Using PBEsol in VASP, we obtained the lattice parameter c, density of states near the Fermi level and lattice parameter b of 7 crystals of space group Pmmm that contain chlorine. The table shows them.

| crystal | c (Å) | DOS within 0.2 eV of the Fermi level (states/eV per atom) | b (Å) |
|---|---|---|---|
| Fe2NClF2 | 6.300 | 0.8 | 3.80 |
| Sn2NClF4 | 8.470 | 0.6 | 4.75 |
| Ru2NClF2 | 6.735 | 0.5 | 4.01 |
| Ti2NClF2 | 6.715 | 0.4 | 3.90 |
| Y2PBrCl2 | 5.473 | 0.3 | 5.47 |
| Y2PICl2 | 5.653 | 0.2 | 5.48 |
| Y2PCl2F | 5.479 | 0.2 | 5.47 |

Density of states near the Fermi level and lattice parameter b mostly run in opposite directions. A higher density of states near the Fermi level usually comes with a smaller lattice parameter b. An exception is Sn2NClF4. Its density of states near the Fermi level of 0.6 states/eV per atom is higher than the 0.4 states/eV per atom of Ti2NClF2. Its lattice parameter b of 4.75 Å is larger than the 3.90 Å of Ti2NClF2.